**Band gap, electron affinity and ionisation energy of films with (010) faces that contain oxygen**

For 9 films with (010) faces that contain oxygen, the band gap, electron affinity and ionisation energy were calculated at the PBEsol level using VASP 6.6.1. The results are collected in the following table. Before the calculations, each structure was relaxed using PBE.

| crystal | crystal structure | film | band gap (eV) | electron affinity (eV) | ionisation energy (eV) |
|---|---|---|---|---|---|
| ZrHfO4(010) | Pmmn | 3.6 Å | 3.7 | 2.6 | 6.3 |
| TeO2(010) | P2_12_12_1 | 10.2 Å | 2.8 | 3.0 | 5.8 |
| HfO2(010) | Pca2_1 | 5.0 Å | 3.4 | 3.8 | 7.2 |
| Ta2O5(010) | Cmmm | 6.6 Å | 1.8 | 3.8 | 5.7 |
| SiGeN2O(010) | Cc | 5.7 Å | 1.9 | 4.5 | 6.4 |
| TiO2(010) | Pnma | 5.7 Å | 3.3 | 4.5 | 7.8 |
| MgZn2O3(010) | – | 15 Å, Zn at the surface | 1.5 | 4.7 | 6.2 |
| Ge2N2O(010) | Cmc2_1 | 8.8 Å | 1.5 | 5.1 | 6.6 |
| SnO2(010) | – | 12 Å, O at the surface | 0.9 | 6.4 | 7.3 |

The band gap ranges from 0.9 eV for SnO2(010) to 3.7 eV for ZrHfO4(010). In general, the larger the band gap, the smaller the electron affinity, although the trend is not strict. Compare TiO2(010) and Ta2O5(010): the band gap is 3.3 eV for TiO2(010) and 1.8 eV for Ta2O5(010), so TiO2(010) has the larger band gap. Its electron affinity, however, is larger: 4.5 eV against 3.8 eV.